Each row is one of 13 crystals that contain cadmium, and the columns give its elastic constant C13, Poisson's ratio and bulk modulus as calculated with PET-MAD-S 1.6 using UPET 0.3.1.

```
crystal	structure	C13 (GPa)	Poisson's ratio	bulk modulus (GPa)
CdO	P4_2/mnm	105.0	0.441	95.57
CdPdPtSb	P3m1	83.3	0.391	109.34
CdS	wurtzite	46.1	0.388	61.24
CdIrSi3	I4mm	75.9	0.366	123.66
Cd8Te4Se3S	P3m1	30.4	0.364	42.65
MgCd4Se5	I-4m2	41.8	0.349	47.98
ZnCd4Te5	R3m	26.2	0.346	39.26
Cd2SiGeO6	R3	107.5	0.344	186.21
ZnCdSeS	P3m1	40.3	0.343	59.76
Cd2SnPb2S5	R3m	48.8	0.334	63.44
ZnCdTe2	R3m	26.2	0.309	41.87
Cd2SeS	R-3m	51.6	0.304	72.79
ZnCdSn2As4	I-4	44.7	0.291	55.69
```

Compare the bulk modulus and elastic constant C13 columns: a higher bulk modulus tends to go with a higher elastic constant C13. One pair that goes against it is CdIrSi3 (bulk modulus 123.66 GPa, elastic constant C13 75.9 GPa) and CdO (bulk modulus 95.57 GPa, elastic constant C13 105.0 GPa). CdIrSi3 has the higher bulk modulus, yet its elastic constant C13 is lower. Take the 3 crystals that contain tellurium. Their mean elastic constant C13 is 27.6 GPa, against 64.5 GPa for the others.